Crystals that contain iron: maximum atomic spin moment and formation energy

We report the maximum atomic spin moment and formation energy of 8 crystals that contain iron. The values were obtained from PW91 calculations in GPAW.

| crystal | max. spin moment of an atom (μB) | formation energy (eV/atom) |
|---|---|---|
| MnFeNi2 (P-6m2) | 2.42 | 0.05 |
| FeCo3 (Cu3Au type) | 2.61 | 0.01 |
| FeNi (WC type) | 2.47 | 0.01 |
| FeNiAuPt (Pmmm) | 3.10 | -0.02 |
| FeCo (CsCl type) | 2.77 | -0.06 |
| FeNi3 (Cu3Au type) | 2.87 | -0.09 |
| FePd3 (Cu3Au type) | 3.22 | -0.10 |
| FeNiPdPt (Pmmm) | 3.12 | -0.14 |

The maximum atomic spin moment mostly decreases as the formation energy increases, so a higher formation energy usually means a smaller maximum atomic spin moment. The tendency does not hold for FeNiAuPt and FeCo. Although FeNiAuPt has a higher formation energy, -0.02 eV/atom compared with -0.06 eV/atom, its maximum atomic spin moment of 3.10 μB is larger than the 2.77 μB of FeCo. The highest formation energy in the table belongs to MnFeNi2, at 0.05 eV/atom, and the lowest formation energy to FeNiPdPt, at -0.14 eV/atom.